This entry records mean nearest-neighbour distance and band gap of 14 crystals that contain yttrium. The values were calculated with r2SCAN+rVV10, using the unnamed plane-wave code.

```
crystal	structure	mean nearest-neighbour distance (Å)	band gap (eV)
Y2Bi2SbCl	P3m1	3.0285	0.000
YPbPI2	P-6m2	3.0200	0.898
Y2Ga8Co	P4/mmm	2.7219	0.000
Y3Ga8	Immm	2.6276	0.000
YRh2Ge2	I4/mmm	2.5788	0.000
Y2TlCuS4	Cmcm	2.5727	1.027
YBi3Se2O4	Amm2	2.4592	1.869
YFe2Si2	I4/mmm	2.4066	0.000
YSc5N6	C2/m	2.2453	0.338
Y2O3	R-3c	2.2305	4.965
YSc3O6	R3	2.0767	4.903
YAl5N6	C2/m	2.0327	2.399
Y2TaNbO8	P1	2.0296	3.159
YAl3O6	R3	1.8996	5.863
```

Where the band gap was larger, the mean nearest-neighbour distance was mostly smaller. YPbPI2 and YFe2Si2 did not fit the tendency. YPbPI2 had the larger band gap, 0.898 eV against 0.000 eV, and still the larger mean nearest-neighbour distance, 3.0200 Å against 2.4066 Å. Another exception was found for Y2TlCuS4 and YSc5N6. The band gap of Y2TlCuS4 was larger (1.027 eV against 0.338 eV for YSc5N6), but its mean nearest-neighbour distance of 2.5727 Å was larger than the 2.2453 Å of YSc5N6. The mean nearest-neighbour distance ranged from 1.8996 Å for YAl3O6 to 3.0285 Å for Y2Bi2SbCl.